Point defects in crystals that contain tungsten: density of states near the Fermi level and defect formation energy

Listed below are 9 point defects in crystals that contain tungsten together with their density of states near the Fermi level and defect formation energy. All values were calculated with PBE using CP2K.

| crystal | crystal structure | defect | DOS within 0.4 eV of the Fermi level (states/eV per atom) | defect formation energy (eV) |
|---|---|---|---|---|
| WC | WC type | W vacancy, −3% biaxial strain in the (0001) plane, cell of 35 atoms | 0.24 | 5.96 |
| TaW2Si6 | Fmmm | Si-on-W antisite, cell of 27 atoms | 0.27 | 3.71 |
| Al10WMo | P312 | W-on-Al antisite (site 2 of 5), cell of 36 atoms | 0.29 | 1.03 |
| TaW2N3 | P-6m2 | Ta vacancy, cell of 23 atoms | 0.32 | 0.22 |
| WTe2 | – | W vacancy, sheet, cell of 35 atoms | 0.32 | 1.93 |
| AlWBi | I4mm | W vacancy, cell of 26 atoms | 0.37 | −0.68 |
| WGe2 | I4/mmm | Ge vacancy, cell of 26 atoms | 0.38 | 1.30 |
| VWMo2Si8 | I-4m2 | Si vacancy (next to 2 Mo, 5 Si, 2 V and 1 W), cell of 23 atoms | 0.46 | 2.99 |
| NbW2Mo2 | I4mm | Nb vacancy, cell of 24 atoms | 0.62 | 4.31 |

The defect formation energy of the W vacancy in WC, 5.96 eV, is the highest value in the table. At the other end, −0.68 eV is obtained for the W vacancy in AlWBi. When the density of states near the Fermi level and the defect formation energy are compared across the table, no consistent relation is found. Defect energies are for neutral defects, with atoms exchanged with the pure elements.